Computed volume per atom and density for crystals that contain selenium

We calculated the volume per atom and density of 14 crystals that contain selenium with WC, using SIESTA 5.4.2, and list them in the following table. The listed mean atomic mass derives from composition alone, not from the calculations.

```
crystal	structure	volume per atom (Å³)	density (g/cm³)	mean atomic mass (u)
Sn4TeSe2S	Pmm2	27.6	5.96	99.06
Cd7Te5SeS	Cm	31.4	5.81	109.71
Y3Au3Se4S2	R3	25.4	6.74	103.14
SnPb3Se2S2	Pmm2	27.1	7.37	120.30
Cd4TeSe3	Cm	30.1	5.61	101.77
Hg2TeSe	R3m	32.1	7.86	151.94
CaCuSe2	P4/mmm	22.1	4.90	65.39
LuBSe3	R-3c	23.7	5.91	84.54
SnPb5Se6	C2/m	28.6	7.89	135.71
ZnSe2	Pa-3	20.8	5.94	74.44
CaCuSeO	Cmcm	16.0	5.15	49.65
HgPSe2	R-3m	21.6	7.50	97.38
Zn4Hg4Se3S5	Cm	23.2	6.55	91.32
Zn5Hg2SeS6	R3m	21.6	5.48	71.39
```

The mean atomic mass is usually higher where the volume per atom is larger. Compared with SnPb3Se2S2, Cd4TeSe3 has a larger volume per atom (30.1 Å³ versus 27.1 Å³) and yet a lower mean atomic mass (101.77 u versus 120.30 u).